For 6 crystals of space group P31m that contain nitrogen I have put together the formation energy and lattice parameter a below. None of these numbers are measured. They come from PET-MAD-S 1.6+D3(BJ) calculations run in UPET. The mean atomic mass is not a result of the calculations. It follows directly from the formula.

| crystal | mean atomic mass (u) | formation energy (eV/atom) | a (Å) |
|---|---|---|---|
| Al2Ga3SbAs3N3 | 54.3 | -0.0801 | 5.98 |
| GaIn5N6 | 60.7 | -0.2468 | 6.02 |
| Zn3Si2GeN6 | 34.1 | -0.5666 | 5.32 |
| Ga5InN6 | 45.6 | -0.6162 | 5.60 |
| Al3GaIn2N6 | 38.7 | -0.9347 | 5.61 |
| Al5GaN6 | 24.1 | -1.5316 | 5.38 |

There is a tendency for a larger lattice parameter a to go with a higher mean atomic mass. It is a tendency, not a strict rule. The tendency does not hold for Al3GaIn2N6 and Ga5InN6. Although Al3GaIn2N6 has a larger lattice parameter a (5.61 Å against 5.60 Å), its mean atomic mass (38.7 u) is lower than that of Ga5InN6 (45.6 u). These calculations say nothing about whether every one of these crystals can be synthesised, and some exist only on paper.